## Minimum direct gap, density and volume per atom in a set of crystals that contain oxygen

The minimum direct gap, density and volume per atom tabulated here were calculated for 6 crystals that contain oxygen. The calculations used r2SCAN+rVV10 and were run in the unnamed code.

| crystal | structure | minimum direct gap (eV) | density (g/cm³) | volume per atom (Å³) |
|---|---|---|---|---|
| BaSrZrSnO6 | F-43m | 5.17 | 6.287 | 14.0 |
| CdSO4 | Pmn2_1 | 4.39 | 4.817 | 12.0 |
| TaSn2BiO6 | Amm2 | 2.67 | 7.511 | 16.0 |
| Sr2TaBiO6 | Pmm2 | 2.53 | 6.667 | 16.5 |
| CdBiClO2 | Cmcm | 2.12 | 7.296 | 17.7 |
| Sr2ZrPbO6 | P4mm | 1.87 | 6.470 | 14.6 |

Crystals with a larger volume per atom tend, on the whole, to have a higher density as well. Sr2TaBiO6 and TaSn2BiO6 illustrate an exception: the volume per atom of Sr2TaBiO6 (16.5 Å³) is larger than that of TaSn2BiO6 (16.0 Å³), but the density of Sr2TaBiO6 (6.667 g/cm³) is lower than that of TaSn2BiO6 (7.511 g/cm³). Density is the mean atomic mass divided by the volume per atom. With mass in u and volume in Å³, multiplying by 1.6605 gives g/cm³. Averaged over the 3 crystals that contain bismuth, the volume per atom is 16.7 Å³. For the remaining crystals the average is 13.5 Å³. Of the crystals listed, CdBiClO2 has the largest volume per atom, at 17.7 Å³, and CdSO4 the smallest volume per atom, at 12.0 Å³.

Whether every one of these crystals can actually be made is not something these calculations show. Some are known only on paper.